Overview of the calculated elastic constant C11, elastic constant C13 and maximum zone-centre phonon frequency without LO shift of crystals of space group P3m1

The table lists the calculated elastic constant C11, elastic constant C13 and maximum zone-centre phonon frequency without LO shift of 9 crystals of space group P3m1. All values were obtained with PET-OMAD-S in UPET.

| crystal | C11 (GPa) | C13 (GPa) | max. phonon at Γ, no LO shift (cm⁻¹) |
|---|---|---|---|
| Cd8Te3Se4S | 65.66 | 33.0 | 269.85 |
| GeSn4C | 69.70 | 42.9 | 567.75 |
| Mg2CuAsP | 102.30 | 45.5 | 367.98 |
| Al4Ga2P5N | 135.68 | 50.2 | 694.08 |
| Zn2BeS3 | 137.53 | 46.2 | 586.73 |
| Ga2InSbN2 | 189.29 | 20.9 | 604.44 |
| AlB2AsP2 | 199.53 | 55.2 | 725.61 |
| ScAl4GaN6 | 319.99 | 108.2 | 810.14 |
| Ti3Al2W3C4 | 360.94 | 133.3 | 702.24 |

The maximum zone-centre phonon frequency without LO shift ranges from 269.85 cm⁻¹ for Cd8Te3Se4S to 810.14 cm⁻¹ for ScAl4GaN6. In general, a higher elastic constant C11 is accompanied by a higher maximum zone-centre phonon frequency without LO shift. Counter to this tendency, the maximum zone-centre phonon frequency without LO shift of Mg2CuAsP (367.98 cm⁻¹) is lower than that of GeSn4C (567.75 cm⁻¹), even though the elastic constant C11 of Mg2CuAsP is higher (102.30 GPa vs 69.70 GPa).